The table lists Debye temperature and formation energy for 6 crystals that contain indium. We compute every value with PBEsol, running the unnamed code.

| crystal | elastic Debye temperature (K) | formation energy (eV/atom) |
|---|---|---|
| ScAlInN3 (P-3m1) | 713.7 | -0.9823 |
| InAg5 (R32) | 216.8 | -0.0544 |
| GaIn4N5 (R-3m) | 470.5 | 0.1409 |
| GaIn2Sb3 (Imm2) | 210.4 | -0.0815 |
| GaInTe2 (I4/mcm) | 182.8 | -0.2666 |
| Y3Mg2In (P-3m1) | 283.0 | -0.2890 |

Knowing the formation energy of a crystal here tells us little about its Debye temperature. If we scan the Debye temperature column, ScAlInN3 comes out on top and GaInTe2 ends up at the bottom.